### Values of formation energy and mean nearest-neighbour distance for crystals with the antifluorite structure

Each row holds one of 10 crystals with the antifluorite structure. The columns give formation energy and mean nearest-neighbour distance. The values come from calculations with MACE-MPA-0 in MACE 0.3.16.

```
crystal,formation energy (eV/atom),mean nearest-neighbour distance (Å)
In2Sn,0.06,3.1588
Ca2Ge,-0.61,3.0958
In2Pt,-0.50,2.8051
Mg2Ge,-0.27,2.7656
Zn2Ge,0.06,2.6132
Al2Co,-0.29,2.4349
Na2O,-1.30,2.4206
V2Co,0.34,2.3984
Ir2B,-0.02,2.2971
Li2O,-1.91,2.0191
```

At 3.1588 Å, In2Sn has the largest mean nearest-neighbour distance in the table. At the other end stands Li2O, with 2.0191 Å. Sorting the table by the formation energy does not bring the mean nearest-neighbour distances into any clear order.